The table lists the volume per atom, Fermi velocity and density of 6 crystals that contain copper. All values were calculated with PBE+D4 in VASP.

```
crystal            volume per atom (Å³)  mean Fermi velocity (×10⁵ m/s)  density (g/cm³)
CuCl2 (R-3m)                     19.691                            1.44             3.78
CuCl2 (fluorite)                 18.880                            1.70             3.94
CuCl2 (P4/mmm)                   25.031                            4.30             2.97
CuHgTeS (P3m1)                   24.914                            4.60             7.06
Li2CuSb (Heusler)                15.298                            6.46             5.41
GaCuTeSe (P4/mmm)                20.007                            7.37             7.05
```

On the whole, the density and the Fermi velocity rise together, though not in every case. Compare CuCl2 (R-3m) and CuCl2 (P4/mmm). The density is 3.78 g/cm³ for CuCl2 (R-3m) and 2.97 g/cm³ for CuCl2 (P4/mmm), so CuCl2 (R-3m) has the higher density. Still, its Fermi velocity of 1.44 ×10⁵ m/s is lower than the 4.30 ×10⁵ m/s of CuCl2 (P4/mmm).